Calculated density of states near the Fermi level, density and volume per atom for elemental crystals

We calculated the density of states near the Fermi level, density and volume per atom of 7 elemental crystals with HSE06, using the unnamed code. The results are collected in the table.

| crystal | structure | DOS within 0.2 eV of the Fermi level (states/eV per atom) | density (g/cm³) | volume per atom (Å³) |
|---|---|---|---|---|
| Pt | fcc | 1.4 | 21.4 | 15.139 |
| Pt | R-3m | 1.1 | 21.3 | 15.230 |
| Mo | Cccm | 0.8 | 10.1 | 15.810 |
| W | Cccm | 0.7 | 18.8 | 16.266 |
| Ag | fcc | 0.2 | 10.1 | 17.727 |
| Ta | bcc | 1.1 | 16.6 | 18.062 |
| Nb | Cccm | 0.8 | 8.4 | 18.335 |

The density was highest for Pt (fcc) (21.4 g/cm³) and lowest for Nb (8.4 g/cm³). In most cases, the crystals with the larger volume per atom showed the lower density.

An exception to this was found in Ta compared with Mo: 18.062 Å³ against 15.810 Å³ for the volume per atom, which is larger for Ta, but 16.6 g/cm³ against 10.1 g/cm³ for the density, which is higher for Ta. For Ta the volume per atom was larger than for Mo, yet the density was higher. This followed from the mean atomic mass, which was 180.9 u for Ta and 96.0 u for Mo.